For 9 crystals that contain carbon, we collect here the elastic constant C13 and elastic constant C11 as obtained from MACE-MPA-0 calculations carried out in MACE 0.3.16.

| crystal | structure | C13 (GPa) | C11 (GPa) |
|---|---|---|---|
| Hf5CO4 | R-3m | 195 | 390.71 |
| TaNb2VC3 | R3m | 176 | 478.36 |
| NbGeSnC | P3m1 | 67 | 98.21 |
| Hf3CN | R32 | 135 | 371.11 |
| GePb2C | P3m1 | 39 | 70.81 |
| ScTaCO | P-6m2 | 145 | 463.58 |
| LiC | I4_1/acd | 26 | 90.31 |
| B2CS | I-42d | 152 | 321.18 |
| Hf3Ta5C8 | R-3m | 213 | 638.04 |

In most cases, a crystal with a higher elastic constant C13 than another also has a higher elastic constant C11. Among the departures from this tendency is Hf5CO4. Its elastic constant C13 of 195 GPa exceeds the 176 GPa of TaNb2VC3, whereas its elastic constant C11 (390.71 GPa) is lower than the 478.36 GPa found for TaNb2VC3. The 3 crystals that contain tantalum have a mean elastic constant C11 of 526.66 GPa, compared with 223.72 GPa for the rest. Among these crystals, Hf3Ta5C8 has the highest elastic constant C11, at 638.04 GPa, while GePb2C has the lowest, at 70.81 GPa.